For 10 tellurium-doped crystals that contain sulfur, the gap between filled and empty levels and substitution energy were calculated with PBE. The calculations were performed with GPAW 26.7.0, and the results are collected in the table.

| crystal | crystal structure | defect | gap between filled and empty levels (eV) | substitution energy (eV) |
|---|---|---|---|---|
| Cd6Se5S | Cm | Te-doped, cell of 36 atoms | 0.553 | 0.443 |
| Pb2SeS | R-3m | Te-doped, cell of 28 atoms | 0.426 | 0.478 |
| Cd3SeS2 | C2 | Te-doped, cell of 24 atoms | 0.112 | 0.541 |
| Ge2SeS3 | – | Te-doped, sheet, cell of 36 atoms | 0.142 | 0.604 |
| Sn2SeS3 | R-3m | Te-doped, cell of 24 atoms | 0.368 | 0.667 |
| PbS | rock salt | Te-doped, cell of 32 atoms | 0.374 | 0.687 |
| GaS | – | Te-doped, sheet, cell of 36 atoms | 2.213 | 0.777 |
| ZrSeS | Imma | Te-doped, cell of 24 atoms | 0.000 | 0.792 |
| Zn2SeS | P-4m2 | Te-doped, cell of 32 atoms | 1.359 | 0.879 |
| Hf2Si2SeS | P4mm | Te-doped, cell of 24 atoms | 0.000 | 1.542 |

The gap between filled and empty levels does not follow the substitution energy in any clear way for these crystals. The highest substitution energy in the table is found for Te-doped Hf2Si2SeS, at 1.542 eV, and the lowest for Te-doped Cd6Se5S, at 0.443 eV. A similar substitution energy does not imply a similar gap between filled and empty levels, as the comparison of Te-doped GaS (0.777 eV, 2.213 eV) with Te-doped ZrSeS (0.792 eV, 0.000 eV) shows.

All defects were treated as neutral. Their energies are given for exchange of atoms with the pure elements.